Below are transverse speed of sound, longitudinal speed of sound, Poisson's ratio and isotopically pure lattice thermal conductivity at 300 K of 11 crystals that contain germanium. All values were calculated with r2SCAN using the unnamed code.

```
crystal	structure	transverse speed of sound (km/s)	longitudinal speed of sound (km/s)	Poisson's ratio	lattice thermal conductivity at 300 K, single isotopes (W/(m K))
ZnCu2GeTe4	I-42m	2.10	3.872	0.29	10
ZnGeAs2	I-42d	2.88	4.923	0.24	20
Zn2SiGeAs4	I-4	3.03	5.183	0.24	20
Si3GeO8	C2/m	6.49	10.829	0.22	45
Si7Ge	P-43m	4.96	8.197	0.21	78
Si5Ge	P3m1	4.83	7.968	0.21	82
Si7Ge5	P3m1	4.18	6.845	0.20	65
SiGe	R-3m	4.00	6.558	0.20	75
Si5Ge3	P-43m	4.29	7.018	0.20	103
GeTe	R3m	2.00	3.262	0.20	4
Si3Ge5	P-43m	3.79	6.173	0.20	81
```

Where the transverse speed of sound is higher, the isotopically pure lattice thermal conductivity at 300 K is usually higher too. Compare Si3GeO8 with Si3Ge5: transverse speed of sound 6.49 km/s and 3.79 km/s, isotopically pure lattice thermal conductivity at 300 K 45 W/(m K) and 81 W/(m K). Here the higher transverse speed of sound comes with the lower isotopically pure lattice thermal conductivity at 300 K.